# Table of band gap, mean nearest-neighbour distance and estimated Vickers hardness for crystals of space group Imm2

The table below lists the band gap, mean nearest-neighbour distance and estimated Vickers hardness of 7 crystals of space group Imm2, calculated with GFN1-xTB in tblite.

| crystal | band gap (eV) | mean nearest-neighbour distance (Å) | estimated Vickers hardness (GPa) |
|---|---|---|---|
| SiC3 | 0.8 | 1.64 | 31.35 |
| B3PN2 | 3.2 | 1.65 | 34.77 |
| B3P2N | 2.1 | 1.73 | 25.56 |
| Si4SnC5 | 1.8 | 1.92 | 18.29 |
| B3AsP2 | 1.8 | 1.99 | 20.04 |
| Si8GeC | 0.2 | 2.31 | 7.70 |
| Ge9Sn | 0.0 | 2.50 | 4.76 |

As a rule, though not without exception, a crystal with a higher estimated Vickers hardness has a smaller mean nearest-neighbour distance. The trend does not hold for every pair. B3PN2 has the higher estimated Vickers hardness (34.77 GPa against 31.35 GPa), yet its mean nearest-neighbour distance is larger than that of SiC3 (1.65 Å against 1.64 Å). At one end of the estimated Vickers hardness range stands B3PN2 with 34.77 GPa. At the other end stands Ge9Sn with 4.76 GPa. The mean estimated Vickers hardness is 26.79 GPa over the 3 crystals that contain boron and 15.53 GPa over the rest.